Computed band gap and ionisation energy of sheets that contain selenium

The band gap and ionisation energy of 14 sheets that contain selenium were calculated with PBE in CP2K and are listed below. All structures were first relaxed with PBEsol.

```
crystal      band gap (eV)  ionisation energy (eV)
InSe                   1.6                   5.659
Zr3Se2S4               0.8                   6.215
Bi6Te6SeS2             1.0                   4.692
Al4Te2SeS              1.7                   5.714
HfTiSe2S2              0.0                   5.571
GaSe                   1.9                   5.525
NbSeSCl2               1.5                   5.210
GaIn5Se6               1.7                   5.703
HfSnSeS3               0.0                   6.485
Sc6Te2Se3S4            1.2                   6.168
Sn2SeS3                0.9                   6.274
Bi2Te2Se               0.9                   4.692
Ga2In4TeSe5            1.2                   5.517
Bi6Te6Se2S             1.0                   4.690
```

The ionisation energy is highest for HfSnSeS3 (6.485 eV) and lowest for Bi6Te6Se2S (4.690 eV). There is no clear relation between the ionisation energy and the band gap of these crystals. The ionisation energy of HfTiSe2S2, 5.571 eV, is close to that of Ga2In4TeSe5, 5.517 eV. Their band gaps, 0.0 eV and 1.2 eV, are not.